### Crystals of space group P6_3mc: mean nearest-neighbour distance and density

I calculated the mean nearest-neighbour distance and density of 13 crystals of space group P6_3mc with SevenNet-l3i5. The program used was SevenNet. The results are collected in the table. The calculations did not produce the mean atomic mass. It was worked out from the formula.

```json
[
  {"crystal": "CeAgSn", "mean atomic mass (u)": 122.2, "mean nearest-neighbour distance (Å)": 2.969, "density (g/cm³)": 7.9},
  {"crystal": "CeAuSn", "mean atomic mass (u)": 151.9, "mean nearest-neighbour distance (Å)": 2.944, "density (g/cm³)": 9.9},
  {"crystal": "CeCuSn", "mean atomic mass (u)": 107.5, "mean nearest-neighbour distance (Å)": 2.828, "density (g/cm³)": 7.7},
  {"crystal": "MgTe", "mean atomic mass (u)": 76.0, "mean nearest-neighbour distance (Å)": 2.818, "density (g/cm³)": 3.6},
  {"crystal": "HfTiSbP", "mean atomic mass (u)": 94.8, "mean nearest-neighbour distance (Å)": 2.592, "density (g/cm³)": 8.1},
  {"crystal": "Ge3Sn", "mean atomic mass (u)": 84.1, "mean nearest-neighbour distance (Å)": 2.541, "density (g/cm³)": 5.3},
  {"crystal": "Zn3SeS2", "mean atomic mass (u)": 56.5, "mean nearest-neighbour distance (Å)": 2.380, "density (g/cm³)": 4.4},
  {"crystal": "CdO", "mean atomic mass (u)": 64.2, "mean nearest-neighbour distance (Å)": 2.231, "density (g/cm³)": 6.2},
  {"crystal": "WC", "mean atomic mass (u)": 97.9, "mean nearest-neighbour distance (Å)": 2.033, "density (g/cm³)": 12.9},
  {"crystal": "Ti3NbO8", "mean atomic mass (u)": 30.4, "mean nearest-neighbour distance (Å)": 1.970, "density (g/cm³)": 4.1},
  {"crystal": "Mg2Ti3O8", "mean atomic mass (u)": 24.6, "mean nearest-neighbour distance (Å)": 1.965, "density (g/cm³)": 3.7},
  {"crystal": "Li2NbNi3O8", "mean atomic mass (u)": 29.3, "mean nearest-neighbour distance (Å)": 1.925, "density (g/cm³)": 4.7},
  {"crystal": "MoSiC2", "mean atomic mass (u)": 37.0, "mean nearest-neighbour distance (Å)": 1.917, "density (g/cm³)": 5.3}
]
```

CeAgSn has a mean nearest-neighbour distance of 2.969 Å. This is the largest mean nearest-neighbour distance in the table. MoSiC2 has the smallest mean nearest-neighbour distance, at 1.917 Å. The columns for mean atomic mass and mean nearest-neighbour distance show a trend. The mean nearest-neighbour distance mostly increases as the mean atomic mass increases. Comparing WC and MgTe shows an exception. The mean atomic mass is higher for WC (97.9 u) than for MgTe (76.0 u). The mean nearest-neighbour distance, however, is smaller for WC (2.033 Å) than for MgTe (2.818 Å).